For 8 fluorine vacancies, defect formation energy, maximum gap near the Fermi level, maximum shift of a host atom and outward shift of the neighbours were calculated with r2SCAN in VASP and are tabulated below.

<table>
<tr><th>crystal</th><th>crystal structure</th><th>defect</th><th>defect formation energy (eV)</th><th>max. gap near the Fermi level (eV)</th><th>max. shift of a host atom (Å)</th><th>mean outward shift of neighbours (Å)</th></tr>
<tr><td>RbNaF2</td><td>R-3m</td><td>F vacancy, cell of 27 atoms</td><td>6.7</td><td>5.2</td><td>0.127</td><td>0.100</td></tr>
<tr><td>AgAuF4</td><td>I4/mcm</td><td>F vacancy, cell of 23 atoms</td><td>3.0</td><td>0.7</td><td>0.185</td><td>-0.061</td></tr>
<tr><td>LiF</td><td>rock salt</td><td>F vacancy, cell of 31 atoms</td><td>1.2</td><td>6.3</td><td>0.030</td><td>0.030</td></tr>
<tr><td>BaClF</td><td>P4/nmm</td><td>F vacancy, cell of 23 atoms</td><td>6.7</td><td>4.5</td><td>0.024</td><td>0.024</td></tr>
<tr><td>AlF3</td><td>R-3c</td><td>F vacancy, cell of 31 atoms</td><td>2.1</td><td>5.4</td><td>0.068</td><td>-0.036</td></tr>
<tr><td>PbF2</td><td>Pnma</td><td>F vacancy (3-fold site), cell of 23 atoms</td><td>1.4</td><td>2.8</td><td>0.246</td><td>-0.076</td></tr>
<tr><td>BaLiF3</td><td>cubic perovskite</td><td>F vacancy, cell of 39 atoms</td><td>7.0</td><td>5.7</td><td>0.068</td><td>0.068</td></tr>
<tr><td>K2GeF6</td><td>P-3m1</td><td>F vacancy, cell of 26 atoms</td><td>5.3</td><td>3.6</td><td>0.169</td><td>-0.086</td></tr>
</table>

A larger maximum gap near the Fermi level mostly goes with a smaller maximum shift of a host atom. One case against the tendency is the F vacancy in BaLiF3 versus the F vacancy in BaClF: maximum gap near the Fermi level 5.7 eV against 4.5 eV, but maximum shift of a host atom 0.068 Å against 0.024 Å, so the maximum shift of a host atom of the F vacancy in BaLiF3 is larger. The maximum gap near the Fermi level spans from 0.7 eV for the F vacancy in AgAuF4 to 6.3 eV for the F vacancy in LiF.

Neutral defects only. Atoms are exchanged with the pure elements.